**Electron affinity, ionisation energy and band gap for films with (110) faces**

The table lists 9 films with (110) faces with their electron affinity, ionisation energy and band gap, calculated with PBE+D3(BJ) in GPAW. The crystal structures had been relaxed beforehand with PBEsol.

```
crystal       crystal structure    film  electron affinity (eV)  ionisation energy (eV)  band gap (eV)
CsCl(110)             CsCl type  23.0 Å                    0.92                     5.4           4.51
KF(110)               rock salt   5.6 Å                    1.07                     5.4           4.38
NaI(110)              rock salt  11.3 Å                    2.34                     5.5           3.20
SiO2(110)                rutile  14.8 Å                    3.91                     7.9           3.95
AlSb(110)           zinc blende  13.1 Å                    4.00                     4.7           0.66
InCuSe2(110)              I-42d  10.2 Å                    4.40                     5.0           0.57
GaCuSe2(110)              I-42d   5.9 Å                    4.66                     5.3           0.62
GaP(110)            zinc blende   5.8 Å                    4.94                     5.4           0.41
AlP(110)            zinc blende   5.8 Å                    5.19                     5.6           0.39
```

Electron affinity: maximum for AlP(110) (5.19 eV), minimum for CsCl(110) (0.92 eV). Crystals with a larger electron affinity mostly have a smaller band gap. SiO2(110) and NaI(110) run against this. SiO2(110) has the larger electron affinity (3.91 eV against 2.34 eV), but its band gap, 3.95 eV, is larger than the 3.20 eV of NaI(110).